The lattice parameter a and density of crystals of space group P6_3mc that contain carbon from calculation

For 10 crystals of space group P6_3mc that contain carbon, the lattice parameter a and density were computed with ABINIT using PBEsol. The values are collected in the table below. The mean atomic mass is not a calculated result. It follows directly from the chemical formula.

```
crystal,a (Å),density (g/cm³),mean atomic mass (u)
TiAlWC,2.99,8.54,67.67
NbAlWC,3.04,9.60,78.93
TaAlMoC,3.04,9.64,78.97
WSiC2,3.09,8.49,58.99
MoSiC2,3.09,5.35,37.01
ZrAlWC,3.12,8.87,78.51
ZrTaAlC,3.16,8.40,77.79
NbSiC2,3.18,4.95,36.25
TaSiC2,3.19,7.96,58.26
TaAlC2,3.45,7.46,57.99
```

At the upper end of the lattice parameter a values stands TaAlC2 with 3.45 Å. The lower end is held by TiAlWC, with 2.99 Å. The table shows a general tendency for the density to decrease with increasing lattice parameter a, even if individual crystals depart from it. The tendency is not without exceptions. Thus ZrTaAlC has a larger lattice parameter a than MoSiC2 (3.16 Å against 3.09 Å), yet its density is higher: 8.40 g/cm³ compared with 5.35 g/cm³. In the case of TaAlC2 and NbSiC2, the trend fails as well. With 3.45 Å, the lattice parameter a of TaAlC2 is larger than that of NbSiC2 (3.18 Å), whereas the density of TaAlC2, at 7.46 g/cm³, is higher than the 4.95 g/cm³ of NbSiC2. Averaged over the 4 crystals that contain tantalum, the lattice parameter a is 3.21 Å, whereas the others average 3.08 Å. A close match in lattice parameter a does not guarantee a similar density. For NbSiC2 and TaSiC2, the lattice parameter a is 3.18 Å and 3.19 Å, whereas the density is 4.95 g/cm³ and 7.96 g/cm³.